Calculated minimum direct gaps for 10 crystals that contain tellurium are tabulated here. Method: LDA, program: FLEUR. Geometries come from an earlier relaxation with PBE+D3(BJ). Mean atomic mass comes from the formula alone, not from the calculations.

```
crystal,minimum direct gap (eV),mean atomic mass (u)
WMoTe2S2 (P3m1),1.32,100
W2TeS3 (P3m1),1.09,99
Mo2Te2SeS (P3m1),1.07,93
Mo2TeSe3 (Pmm2),0.82,93
HgPbTe2 (R3m),0.69,166
W2Te3Se (P-3m1),0.68,138
Na4SrTe2F2 (P4/mmm),0.66,53
LaAlTe3 (P3m1),0.46,110
CdTe (zinc blende),0.46,120
As2Te2S (R3m),0.30,87
```

The minimum direct gap is largest for WMoTe2S2 and smallest for As2Te2S, at 1.32 eV and 0.30 eV. Across these entries the minimum direct gap and the mean atomic mass vary without a clear pattern between them. Mean minimum direct gap: 1.07 eV for the 3 crystals that contain molybdenum, 0.62 eV for the rest.